# Calculated band gap and electron affinity of films with (10-10) faces

We calculate the band gap and electron affinity of 8 films with (10-10) faces with PBEsol in GPAW, and the following table reports the results. All structures enter these calculations after a prior relaxation with PBE.

| crystal | crystal structure | film | band gap (eV) | electron affinity (eV) |
|---|---|---|---|---|
| Si(10-10) | P6_3/mmc | 13.3 Å, H-capped | 0.60 | 3.9 |
| InN(10-10) | wurtzite | 6.2 Å | 0.75 | 4.6 |
| SiGe(10-10) | wurtzite | 6.8 Å, H-capped | 1.10 | 3.4 |
| AlN(10-10) | wurtzite | 10.8 Å | 2.64 | 3.1 |
| LiMgP(10-10) | P-62m | 11.3 Å | 0.55 | 3.3 |
| CuCl(10-10) | wurtzite | 16.6 Å | 0.57 | 3.9 |
| SiO2(10-10) | P3_121 | 15.9 Å | 2.51 | 5.0 |
| ZnSe(10-10) | wurtzite | 7.0 Å | 1.82 | 4.0 |

The data reveal no systematic link between the band gap and the electron affinity. Among these crystals, SiO2(10-10) has the largest electron affinity, 5.0 eV, and AlN(10-10) the smallest, 3.1 eV.